This table brings together 10 crystals of space group I-4m2 and their minimum optical phonon frequencies. The numbers come from MACE-MPA-0 calculations run in MACE. The mean atomic mass is included for reference and follows from the formula alone.

| crystal | mean atomic mass (u) | min. optical phonon at Γ (cm⁻¹) |
|---|---|---|
| ScAlIn2N4 | 45 | −213.98 |
| YNbO4 | 41 | −166.47 |
| BaNiCuSb2 | 101 | −57.55 |
| Y2ScInN4 | 49 | −49.34 |
| SrNiAgAs2 | 81 | −31.43 |
| CaCoNiAs2 | 62 | 56.89 |
| ZrHfGe2O8 | 45 | 114.24 |
| Si4SnC5 | 29 | 124.90 |
| LuNbSi2O8 | 38 | 136.22 |
| AlNiAu | 94 | 144.20 |

The minimum optical phonon frequency ranges from −213.98 cm⁻¹ for ScAlIn2N4 up to 144.20 cm⁻¹ for AlNiAu. We looked for a connection between the mean atomic mass and the minimum optical phonon frequency in these data, but there is no clear one.

Negative values in the phonon table are how imaginary frequencies are written here. When one appears, the structure is not stable in the form shown.